## Table of films with (11-20) faces that contain sulfur with ionisation energy and mean nearest-neighbour distance

We calculate ionisation energy and mean nearest-neighbour distance for 12 films with (11-20) faces that contain sulfur with PBEsol, running GPAW 26.7.0, and list the results below.

```
crystal           crystal structure    film  ionisation energy (eV)  mean nearest-neighbour distance (Å)
Zn3BeSeS3(11-20)               P3m1   3.7 Å                    6.38                                2.172
LiAlS2(11-20)                  P3m1   5.6 Å                    6.33                                2.274
Zn2SeS(11-20)                  P3m1   5.8 Å                    6.07                                2.301
GaInS3(11-20)                   R3c  12.7 Å                    6.60                                2.310
MgZn2CdS4(11-20)               P3m1   7.8 Å                    6.15                                2.316
Li2S(11-20)                P6_3/mmc   3.9 Å                    4.60                                2.344
Zn3TeSeS(11-20)                P3m1   8.1 Å                    5.52                                2.371
Zn4Te2SeS(11-20)               P3m1   8.2 Å                    5.48                                2.415
GeS(11-20)                      R3m  11.3 Å                    4.84                                2.445
Zr2HfS6(11-20)                P-3m1   4.7 Å                    5.08                                2.488
GeSnTeS(11-20)                  R3m   6.2 Å                    4.54                                2.565
Hg2TeS(11-20)                   R3m   6.6 Å                    5.19                                2.575
```

Among these crystals, GaInS3(11-20) shows the highest ionisation energy (6.60 eV), while GeSnTeS(11-20) shows the lowest (4.54 eV). The table shows the ionisation energy mostly running against the mean nearest-neighbour distance: larger mean nearest-neighbour distance, lower ionisation energy. Not every pair follows the pattern. For Hg2TeS(11-20) and Li2S(11-20), the mean nearest-neighbour distances are 2.575 Å and 2.344 Å, so Hg2TeS(11-20) has the larger mean nearest-neighbour distance, yet the ionisation energies are 5.19 eV and 4.60 eV, and the ionisation energy of Hg2TeS(11-20) is the higher one.